We calculate the work function and surface energy of 12 films with (110) faces that contain nitrogen with r2SCAN in the unnamed plane-wave code, and the following table reports the results.

```
crystal        crystal structure    film  work function (eV)  surface energy (J/m²)
SrCu2N2(110)                P2/m  10.0 Å               3.504                    0.2
ZrTi2N2O(110)               I4mm   8.7 Å               2.202                    1.3
Sc2CN(110)                P4/mmm   9.2 Å               4.198                    1.4
ZrTiN2(110)               P4/mmm  11.0 Å               2.300                    1.5
Ti2CN(110)                P4/mmm   8.6 Å               3.442                    1.6
HfTi2CN2(110)             I4/mmm   4.4 Å               2.590                    1.6
ZrHfN2(110)               P4/mmm   9.1 Å               2.015                    1.7
Hf3CN2(110)               I4/mmm  11.4 Å               2.432                    1.7
InN(110)               rock salt   8.2 Å               4.465                    1.9
Ti2N(110)                 rutile   3.5 Å               3.718                    2.6
WMoN(110)                   Imma   4.5 Å               4.158                    2.9
TiN(110)               rock salt   5.9 Å               3.173                    3.0
```

For the surface energy, TiN(110) marks the upper end of the table at 3.0 J/m², and SrCu2N2(110) marks the lower end at 0.2 J/m². In this table the work function and the surface energy show no clear relation. The work function hardly separates SrCu2N2(110) from Ti2CN(110) (3.504 eV against 3.442 eV), but the surface energy does: 0.2 J/m² for SrCu2N2(110), 1.6 J/m² for Ti2CN(110).